Calculated volume per atom and band gap of crystals of space group Cm

The table lists the volume per atom and band gap of 13 crystals of space group Cm. All values were calculated with PBE in the unnamed code.

| crystal | volume per atom (Å³) | band gap (eV) |
|---|---|---|
| CrMo7N8 | 9.92 | 0.000 |
| GeSn2C | 22.47 | 0.000 |
| GaIn3N4 | 14.93 | 0.000 |
| Al2Sb6PN7 | 17.22 | 0.000 |
| MgCoO2 | 12.06 | 0.293 |
| AlIn3B2P6 | 20.01 | 0.448 |
| Zn4Cd2Te3S3 | 26.52 | 0.475 |
| Mg3ZnCd2Hg2Se8 | 28.04 | 0.763 |
| YGa3N4 | 13.37 | 1.199 |
| Zn2Cd3S5 | 23.50 | 1.288 |
| ZnBe3Te2SeS | 20.68 | 1.575 |
| Al2GaP3 | 20.89 | 1.669 |
| TaNbAl2O8 | 12.27 | 3.200 |

Sort the crystals by band gap. The volume per atom then rises and falls without a clear trend. Band gaps calculated with PBE are usually smaller than measured ones. The volumes here come from PBE. They are usually slightly larger than measured, so the densities are slightly low.